**Volume per atom and minimum direct gap of crystals of space group I-4m2**

Listed here are the volume per atom and minimum direct gap of 14 crystals of space group I-4m2. All values were obtained from PBE calculations run in CP2K. Calculations of this type do not establish that the crystals can be made, and a number of them exist only on paper.

```
crystal     volume per atom (Å³)  minimum direct gap (eV)
AlB2N3                      7.40                      3.6
Hf2TiSiO8                  11.58                      3.6
Zr2TiSiO8                  11.94                      3.5
Li2YInO4                   12.22                      2.7
MgZn2O3                    12.47                      1.3
LaTaSiGeO8                 12.65                      3.1
AlB2P3                     14.49                      0.8
KNaPdH4                    16.74                      2.2
AlB2As3                    16.97                      0.7
AlGa4P5                    20.96                      1.6
Zn3SeS2                    21.38                      1.6
Ga2InP3                    22.76                      0.9
Ga3SbP2                    23.80                      0.3
Al2GaSb2As                 27.95                      0.3
```

Volume per atom and minimum direct gap run roughly against each other: the crystals with a larger volume per atom mostly have a smaller minimum direct gap. A counterexample is given by Zn3SeS2 and AlB2P3. Although Zn3SeS2 has the larger volume per atom (21.38 Å³ against 14.49 Å³), a larger minimum direct gap is obtained for it (1.6 eV against 0.8 eV). MgZn2O3 and LaTaSiGeO8 have almost the same volume per atom (12.47 Å³ and 12.65 Å³), but clearly differ in minimum direct gap (1.3 eV and 3.1 eV).